The table lists elastic constant C13 and formation energy for 11 crystals that contain iridium, calculated with MACE-MPA-0 in MACE. The mean atomic mass in the table comes from the formula of each crystal rather than from the calculations.

| crystal | structure | C13 (GPa) | mean atomic mass (u) | formation energy (eV/atom) |
|---|---|---|---|---|
| Mn3Al3IrSn | P-6m2 | 63.4 | 69.6 | −0.114 |
| Cu5Ir | R-3m | 20.3 | 85.0 | 0.377 |
| Ni2Pt2IrSi4 | P3m1 | 102.1 | 90.2 | −0.330 |
| CoNi2Ir3Si3 | P3m1 | 160.2 | 93.0 | −0.217 |
| Co3IrRu | I4mm | 197.3 | 94.0 | 0.091 |
| NiCu2Ir | P3m1 | 113.4 | 94.5 | 0.083 |
| Ti2Co3Ir3 | R-3m | 127.5 | 106.1 | −0.462 |
| CuIr | P-3m1 | 140.8 | 127.9 | 0.071 |
| PdIr | P4/mmm | 201.8 | 149.3 | 0.196 |
| Hf2NiIr | P4/mmm | 155.4 | 152.0 | −0.685 |
| TaIr2Mo | P4/mmm | 220.6 | 165.3 | −0.422 |

On the whole, mean atomic mass and elastic constant C13 rise together in this table: where the mean atomic mass is higher, the elastic constant C13 is mostly higher too. A departure from this pattern is seen for Ti2Co3Ir3 and CoNi2Ir3Si3. Their mean atomic masses are 106.1 u and 93.0 u, so Ti2Co3Ir3 has the higher mean atomic mass, but the elastic constants C13 are 127.5 GPa and 160.2 GPa, so the elastic constant C13 of Ti2Co3Ir3 is lower.